## Data for crystals that contain silicon: calculated band gap and effective electron mass

We calculated the band gap and effective electron mass of 13 crystals that contain silicon with AM05. The calculations were run in SIESTA 5.4.2, and the results are collected in the table below. Before these calculations, the structures had been relaxed with another method, r2SCAN. The mean atomic mass listed here follows from the formula alone and is not an output of the calculations.

```
crystal         structure  band gap (eV)  mean atomic mass (u)  electron mass (mₑ)
SnSiO4             P6_3mc          2.938                    35                0.53
HfSiO4             P6_3mc          5.414                    45                0.56
TiSiGeO6               P2          4.173                    27                2.65
ZnSiCl6               P-3          1.774                    38                1.56
SiGeO4             P6_3mc          4.362                    27                0.61
Ti4PdPt3Si3Sn         R3m          0.800                    91                0.59
TiSiO4             P6_3mc          4.042                    23                2.67
ZrSi2GeO8            P3m1          4.601                    29                0.88
Ti4PdPt3Si2Sn2       Cmm2          0.770                    98                0.78
Ti4PdPt3SiSn3         R3m          0.738                   106                1.40
Ti4PdPt3Si4         P-43m          0.852                    83                0.52
Ti2Pt2SiGe            R3m          0.865                    98                0.55
TiSi2GeO8            P3m1          4.354                    25                4.03
```

The band gap ranges from 0.738 eV for Ti4PdPt3SiSn3 to 5.414 eV for HfSiO4. As a rule, crystals with a larger band gap have a lower mean atomic mass, though the tendency is not strict. HfSiO4 and TiSiO4 show an exception. The band gap is larger for HfSiO4 (5.414 eV, against 4.042 eV for TiSiO4), yet the mean atomic mass of HfSiO4 is higher: 45 u against 23 u. Of the crystals listed, 7 contain oxygen. Their mean band gap is 4.269 eV, while that of the others is 0.967 eV.